The table below lists the minimum direct gap and ionisation energy of 9 sheets that contain gallium, calculated with LDA in GPAW. Before these calculations, all structures had been relaxed with PBE+D3(BJ).

| crystal | form | minimum direct gap (eV) | ionisation energy (eV) |
|---|---|---|---|
| Ga5InTe6 | 2 layers | 1.19 | 4.91 |
| GaTe | turned 180°, Te over a hollow | 1.09 | 5.05 |
| GaSe | turned 180°, Se over a hollow | 1.35 | 5.43 |
| AlGaIn2Se6 | single layer | 1.04 | 5.62 |
| GaInSeS | turned 180°, Se over Ga | 0.97 | 5.88 |
| GaAgBr4 | single layer | 1.28 | 6.25 |
| Li3AlGa2S6 | 3 layers | 2.05 | 6.79 |
| LiGaCl4 | 2 layers | 3.08 | 7.94 |
| AlGaCl6 | single layer | 3.78 | 8.09 |

- The largest minimum direct gap belongs to AlGaCl6, and the smallest to GaInSeS.
- The minimum direct gap mostly rises along with the ionisation energy.
- GaInSeS and Ga5InTe6 go against this: GaInSeS has an ionisation energy of 5.88 eV and Ga5InTe6 one of 4.91 eV, but the minimum direct gap is 0.97 eV for GaInSeS and 1.19 eV for Ga5InTe6, so that of GaInSeS is smaller.
- Splitting the table helps here: 3 crystals contain indium, with a mean minimum direct gap of 1.07 eV, against 2.10 eV for the others.